Calculated mean nearest-neighbour distance, minimum direct gap and surface energy for films that contain indium

For 7 films that contain indium, mean nearest-neighbour distance, minimum direct gap and surface energy were computed using HSE06 in VASP, and the results are collected below.

```
crystal,crystal structure,film,mean nearest-neighbour distance (Å),minimum direct gap (eV),surface energy (J/m²)
AlInP2(110),I-42d,4.0 Å,2.343,2.941,0.7
AlInAs2(11-20),P3m1,8.3 Å,2.481,2.189,0.5
Ga2In3P5(100),I-4m2,6.0 Å,2.446,1.522,0.8
LiInSi2O6(001),C2/c,10.1 Å,1.679,3.459,1.3
In2O3(0001),R-3c,9.7 Å,2.073,2.867,1.2
InAlN2(010),Pna2_1,10.0 Å,1.911,2.456,1.9
ZnInAgTe3(010),Cm,8.9 Å,2.677,2.035,0.2
```

At 3.459 eV, the minimum direct gap of LiInSi2O6(001) is the largest in the set, while Ga2In3P5(100) sits at the bottom with 1.522 eV. Sorting by minimum direct gap puts the crystals roughly, but not strictly, in order of falling mean nearest-neighbour distance. Compare AlInP2(110) with InAlN2(010). The minimum direct gap of AlInP2(110) is 2.941 eV, that of InAlN2(010) 2.456 eV, and yet the mean nearest-neighbour distance of AlInP2(110) (2.343 Å) is larger than that of InAlN2(010) (1.911 Å).